## Band gap and maximum zone-centre phonon frequency without LO shift, computed for crystals of space group C2/m

This table lists band gap and maximum zone-centre phonon frequency without LO shift for 15 crystals of space group C2/m, all calculated with PBE in VASP.

| crystal | band gap (eV) | max. phonon at Γ, no LO shift (cm⁻¹) |
|---|---|---|
| RbKLa2Te4 | 1.70 | 139 |
| Pb6Se5S | 0.44 | 159 |
| Pb5SeS4 | 0.47 | 210 |
| Mg5Cd | 0.00 | 254 |
| Ni3P2Cl2 | 0.00 | 373 |
| LiPbIO | 2.44 | 569 |
| Ga3InN4 | 0.72 | 601 |
| ZnGa4CdO8 | 0.75 | 646 |
| Ga2O3 | 1.99 | 706 |
| TiO2 | 2.72 | 815 |
| ZrSi3O8 | 3.01 | 849 |
| HfSi3O8 | 3.42 | 860 |
| TiSi3O8 | 1.73 | 862 |
| Si3CO8 | 3.17 | 986 |
| CsLuS2O8 | 5.59 | 1210 |

Roughly speaking, crystals with a larger band gap tend to have a higher maximum zone-centre phonon frequency without LO shift too. RbKLa2Te4 and Ni3P2Cl2 don't follow the trend. The band gap of RbKLa2Te4 is 1.70 eV, that of Ni3P2Cl2 0.00 eV, yet RbKLa2Te4 has the lower maximum zone-centre phonon frequency without LO shift: 139 cm⁻¹ against 373 cm⁻¹. Likewise, for TiO2 and TiSi3O8 the band gap is larger for TiO2 (2.72 eV vs. 1.73 eV), while the maximum zone-centre phonon frequency without LO shift of TiO2 is lower, 815 cm⁻¹ against 862 cm⁻¹. In the series TiSi3O8 862 cm⁻¹, ZrSi3O8 849 cm⁻¹, HfSi3O8 860 cm⁻¹, only one element changes down its group, but maximum zone-centre phonon frequency without LO shift goes up and down.

As a rule, PBE underestimates band gaps relative to measured values.